**Calculated mean nearest-neighbour distance and band gap of crystals of three elements**

Each of the 7 crystals of three elements below appears with its mean nearest-neighbour distance and band gap, computed with HSE06 in VASP.

| crystal | structure | mean nearest-neighbour distance (Å) | band gap (eV) |
|---|---|---|---|
| Na5LiSb2 | P4/mmm | 3.19 | 1.1 |
| ZrPdSn | half-Heusler | 2.75 | 0.7 |
| ZrGeO4 | I4_1/a | 1.83 | 5.8 |
| Mg3Hg2Se5 | I-4m2 | 2.61 | 1.4 |
| LiAlS2 | I-42d | 2.30 | 4.6 |
| MgCuSb | half-Heusler | 2.69 | 0.0 |
| KTaO3 | Cmmm | 2.13 | 3.6 |

Across the table, mean nearest-neighbour distance and band gap tend to move in opposite directions: where the mean nearest-neighbour distance is larger, the band gap is mostly smaller. One case against the tendency: Na5LiSb2, with a larger mean nearest-neighbour distance than MgCuSb (3.19 Å against 2.69 Å), has a band gap of 1.1 eV, which is larger than the 0.0 eV of MgCuSb. Among these crystals, the largest band gap belongs to ZrGeO4, at 5.8 eV, and the smallest to MgCuSb, at 0.0 eV.